Properties of crystals that contain indium: Young's modulus and volume per atom

Listed here are Young's modulus and volume per atom for 8 crystals that contain indium. The values were obtained from calculations with r2SCAN+D3(BJ) in VASP 6.6.1.

\begin{tabular}{lrr}
\hline
crystal & Young's modulus (GPa) & volume per atom (Å³) \\
\hline
InSb (zinc blende) & 59 & 34.671 \\
InSb (wurtzite) & 57 & 34.670 \\
InGeTe3 (P-31m) & 38 & 31.912 \\
GaInGe2Te6 (P312) & 38 & 30.923 \\
InAs (zinc blende) & 75 & 28.087 \\
LaIn3 (Cu3Au type) & 83 & 26.555 \\
InP (zinc blende) & 90 & 25.377 \\
AlGaIn2N4 (P-42m) & 210 & 12.980 \\
\hline
\end{tabular}

- Crystals with a larger volume per atom mostly have a lower Young's modulus.
- An exception is seen for InSb (zinc blende) and GaInGe2Te6: InSb (zinc blende) has the larger volume per atom of the two (34.671 Å³ against 30.923 Å³), yet its Young's modulus is higher (59 GPa against 38 GPa).
- The Young's modulus decreases steadily down the group in the series InP 90 GPa, InAs 75 GPa, InSb (zinc blende) 59 GPa, in which only one element is varied.